## Bulk modulus, mean nearest-neighbour distance and shear modulus of crystals that contain bromine

For 8 crystals that contain bromine, the bulk modulus, mean nearest-neighbour distance and shear modulus below were computed with AM05 using SIESTA.

```
crystal,bulk modulus (GPa),mean nearest-neighbour distance (Å),shear modulus (GPa)
AgBr (zinc blende),32.27,2.6988,4.14
NaCaLaBr6 (P312),24.42,2.9139,8.71
CuBr (zinc blende),48.65,2.4505,11.12
Cs4I3Br (Im-3m),11.86,3.9204,7.39
CuAgBr2 (P-4m2),37.66,2.5184,4.68
CsRbCd2Br6 (Fm-3m),24.88,3.0044,11.93
KGeI2Br (P4/mmm),21.57,3.0750,11.81
CsBr (CsCl type),14.37,3.7319,8.63
```

Where the bulk modulus is higher, the mean nearest-neighbour distance tends to be smaller. Compare CsRbCd2Br6 and NaCaLaBr6: the bulk modulus is 24.88 GPa against 24.42 GPa, so higher for CsRbCd2Br6, but the mean nearest-neighbour distance of CsRbCd2Br6, 3.0044 Å, is larger than the 2.9139 Å of NaCaLaBr6. At the extremes of bulk modulus stand CuBr with 48.65 GPa and Cs4I3Br with 11.86 GPa. Mean bulk modulus: 17.04 GPa for the 3 crystals that contain caesium, 32.91 GPa for the rest.